# Computed maximum gap near the Fermi level, maximum shift of a host atom, outward shift of the neighbours and defect formation energy for point defects in crystals that contain oxygen

Below are the maximum gap near the Fermi level, maximum shift of a host atom, outward shift of the neighbours and defect formation energy of 7 point defects in crystals that contain oxygen. All values come from calculations with PBEsol in the unnamed plane-wave code.

```json
[
  {"crystal": "BaAg2O2", "crystal structure": "I4_1/amd", "defect": "Ag vacancy, cell of 29 atoms", "max. gap near the Fermi level (eV)": 1.980, "max. shift of a host atom (Å)": 0.31, "mean outward shift of neighbours (Å)": 0.20, "defect formation energy (eV)": 1.1},
  {"crystal": "SrSb2O6", "crystal structure": "P-31m", "defect": "Sb vacancy, cell of 26 atoms", "max. gap near the Fermi level (eV)": 2.336, "max. shift of a host atom (Å)": 0.26, "mean outward shift of neighbours (Å)": 0.18, "defect formation energy (eV)": 13.6},
  {"crystal": "Sc2O3", "crystal structure": "Ia-3", "defect": "Sc vacancy (site 1 of 2), cell of 39 atoms", "max. gap near the Fermi level (eV)": 3.876, "max. shift of a host atom (Å)": 0.22, "mean outward shift of neighbours (Å)": 0.17, "defect formation energy (eV)": 14.0},
  {"crystal": "Si2GeSnO8", "crystal structure": "Imm2", "defect": "O vacancy (site 3 of 4), cell of 35 atoms", "max. gap near the Fermi level (eV)": 2.021, "max. shift of a host atom (Å)": 0.47, "mean outward shift of neighbours (Å)": 0.07, "defect formation energy (eV)": 4.9},
  {"crystal": "LaBi2IO4", "crystal structure": "P4/mmm", "defect": "I-on-Bi antisite, cell of 32 atoms", "max. gap near the Fermi level (eV)": 1.660, "max. shift of a host atom (Å)": 0.10, "mean outward shift of neighbours (Å)": 0.07, "defect formation energy (eV)": 2.7},
  {"crystal": "Mg3ZnO4", "crystal structure": "Cmmm", "defect": "Zn-on-Mg antisite (site 2 of 2), cell of 32 atoms", "max. gap near the Fermi level (eV)": 3.091, "max. shift of a host atom (Å)": 0.02, "mean outward shift of neighbours (Å)": 0.02, "defect formation energy (eV)": 2.8},
  {"crystal": "Mg2Al3GaO8", "crystal structure": "R-3m", "defect": "Ga-on-Mg antisite, cell of 28 atoms", "max. gap near the Fermi level (eV)": 3.678, "max. shift of a host atom (Å)": 0.03, "mean outward shift of neighbours (Å)": 0.01, "defect formation energy (eV)": 4.1}
]
```

Of all entries, the Sc vacancy in Sc2O3 shows the highest defect formation energy and the Ag vacancy in BaAg2O2 the lowest, with 14.0 eV and 1.1 eV respectively. Crystals with a higher defect formation energy mostly have a larger maximum gap near the Fermi level as well. Compare the Sb vacancy in SrSb2O6 and the Ga-on-Mg antisite in Mg2Al3GaO8. Although the defect formation energy of the Sb vacancy in SrSb2O6 is higher (13.6 eV against 4.1 eV), its maximum gap near the Fermi level (2.336 eV) is smaller than the 3.678 eV of the Ga-on-Mg antisite in Mg2Al3GaO8.

Defect energies here refer to neutral defects, with atoms exchanged with the pure elements.